**Lattice parameter a and lattice parameter b across crystals of space group Imma that contain indium**

This table covers 8 crystals of space group Imma that contain indium. Their lattice parameter a and lattice parameter b were calculated in VASP 6.6.1 at the PBE level.

```json
[
  {"crystal": "InCuAu", "a (Å)": 5.368, "b (Å)": 5.61},
  {"crystal": "GaInCuO4", "a (Å)": 6.046, "b (Å)": 6.35},
  {"crystal": "AlInCdO4", "a (Å)": 6.095, "b (Å)": 6.43},
  {"crystal": "InGaZnO4", "a (Å)": 6.133, "b (Å)": 6.27},
  {"crystal": "MgGaInO4", "a (Å)": 6.134, "b (Å)": 6.27},
  {"crystal": "GaInCdO4", "a (Å)": 6.282, "b (Å)": 6.50},
  {"crystal": "AlIn", "a (Å)": 6.376, "b (Å)": 8.96},
  {"crystal": "MgAlInS4", "a (Å)": 7.376, "b (Å)": 7.52}
]
```

In this set, the lattice parameter b is largest for AlIn (8.96 Å) and smallest for InCuAu (5.61 Å). As the lattice parameter b rises, the lattice parameter a mostly rises too, though not in every case. Compare AlInCdO4 and MgGaInO4: AlInCdO4 has the larger lattice parameter b, 6.43 Å against 6.27 Å, yet its lattice parameter a of 6.095 Å is smaller than the 6.134 Å found for MgGaInO4.